The elastic constant C11, Young's modulus and elastic constant C33 shown below for 15 crystals that contain germanium were calculated with PET-OMat-S, with every run done in UPET.

```
crystal                C11 (GPa)  Young's modulus (GPa)  C33 (GPa)
ZnAu2GeTe4 (I-4)              60                     47         56
Li2MgSiGe2 (R3m)              73                     59         94
GeSn2Te2Se (P-3m1)            73                     60         59
Ge5Te3Se2 (R-3m)              84                     74         68
ZnGeAs2 (I-42d)               91                     93         93
FeCoSiGe (P4mm)              273                    106        224
MgNi4Ge (P-6m2)              240                    106        297
La2Zn3Ni4Ge3 (P6/mmm)        146                    113        160
Y2AgGe2 (P4/mbm)             115                    116        134
ZnGeP2 (I-42d)               120                    123        121
Fe6SiGe2 (P-62m)             224                    135        165
ZrFe6Ge4 (R-3m)              249                    157        276
WMoGe (R3m)                  216                    168        390
Hf2SiGeO8 (I-4m2)            376                    248        444
WGe2 (I4/mmm)                292                    296        377
```

- Sorting the table by elastic constant C33 shows the Young's modulus mostly increasing along with it.
- The trend has exceptions. FeCoSiGe has a higher elastic constant C33 than ZnGeP2 (224 GPa against 121 GPa), yet its Young's modulus, 106 GPa, is lower than that of ZnGeP2, 123 GPa.
- For the other crystals the mean Young's modulus is 143 GPa, whereas the 3 crystals that contain tellurium average 60 GPa.